### Table of density and volume per atom for crystals that contain sulfur

Calculations with LDA in SIESTA give the density and volume per atom of the 11 crystals that contain sulfur listed below. Mean atomic masses are given by the formula of each crystal and are not results of the calculations.

<table>
<tr><th>crystal</th><th>density (g/cm³)</th><th>volume per atom (Å³)</th><th>mean atomic mass (u)</th></tr>
<tr><td>PbS (NiAs type)</td><td>7.76</td><td>25.60</td><td>120</td></tr>
<tr><td>Sb2S3 (P-3m1)</td><td>4.76</td><td>23.72</td><td>68</td></tr>
<tr><td>HfTiSe2S2 (Pm)</td><td>6.06</td><td>20.47</td><td>75</td></tr>
<tr><td>Na2Nb3TeS6 (P-62m)</td><td>4.47</td><td>19.95</td><td>54</td></tr>
<tr><td>Cu2ZnSnS4 (Ama2)</td><td>4.74</td><td>19.26</td><td>55</td></tr>
<tr><td>NbWSe2S2 (P-6m2)</td><td>7.29</td><td>18.95</td><td>83</td></tr>
<tr><td>VGaS4 (Cmmm)</td><td>3.81</td><td>18.09</td><td>41</td></tr>
<tr><td>TaAlS4 (P-6m2)</td><td>5.42</td><td>17.17</td><td>56</td></tr>
<tr><td>VW2MoS8 (Pmm2)</td><td>6.42</td><td>16.61</td><td>64</td></tr>
<tr><td>MgZn3S4 (Pm-3m)</td><td>4.53</td><td>15.96</td><td>44</td></tr>
<tr><td>Li4SO (P4/mmm)</td><td>1.89</td><td>11.10</td><td>13</td></tr>
</table>

Of all entries, PbS shows the largest volume per atom and Li4SO the smallest volume per atom. There is a tendency for the volume per atom to be larger in crystals whose mean atomic mass is higher. Compare VW2MoS8 with Na2Nb3TeS6: a higher mean atomic mass for VW2MoS8 (64 u against 54 u) comes with a smaller volume per atom (16.61 Å³ against 19.95 Å³).